Calculated band gap and electron affinity of films that contain oxygen

Calculated values of band gap and electron affinity are reported here for 18 films that contain oxygen. All calculations used PBE as implemented in SIESTA 5.4.2. Structures used here come from an earlier relaxation with PBEsol.

| crystal | crystal structure | film | band gap (eV) | electron affinity (eV) |
|---|---|---|---|---|
| AgO(001) | I4_1/a | 11.5 Å | 0.252 | 5.536 |
| Ba3In2O6(101) | I4/mmm | 8.2 Å | 1.165 | 3.049 |
| MgZn4O5(100) | I-4 | 10.8 Å | 1.247 | 4.511 |
| AlInCdO4(11-20) | R3m | 8.3 Å | 1.274 | 4.472 |
| TaNO(001) | C2/m | 12.8 Å | 1.646 | 4.272 |
| Al4GeO8(001) | C2/m | 15.1 Å | 2.004 | 4.624 |
| AlGaO3(110) | C2/m | 8.7 Å | 2.670 | 4.042 |
| SiGeO4(100) | Pmn2_1 | 5.6 Å | 2.713 | 5.232 |
| HfZnO3(11-20) | R3c | 5.3 Å | 2.937 | 3.330 |
| BaLa2ZrO6(001) | P2_1/c | 12.0 Å | 2.970 | 0.945 |
| LiNbO3(11-20) | R3c | 10.3 Å | 3.060 | 3.745 |
| BaSrZn2S2O2(010) | Amm2 | 3.9 Å | 3.219 | 1.465 |
| La3YO6(010) | Cm | 7.7 Å | 3.375 | 0.547 |
| LiTaO3(11-20) | R3c | 10.3 Å | 3.418 | 3.272 |
| SrZrO3(001) | Pnma | 11.5 Å | 3.745 | 1.690 |
| Sc2O3(0001) | P-3m1 | 11.1 Å | 3.886 | 3.024 |
| YNbO4(010) | C2/c | 5.5 Å | 3.989 | 2.821 |
| HfO2(100) | rutile | 4.8 Å | 4.476 | 3.050 |

Where the electron affinity is larger, the band gap is usually smaller. Compared with Ba3In2O6(101), SiGeO4(100) has a larger electron affinity (5.232 eV against 3.049 eV) but a larger band gap (2.713 eV against 1.165 eV), contrary to the tendency.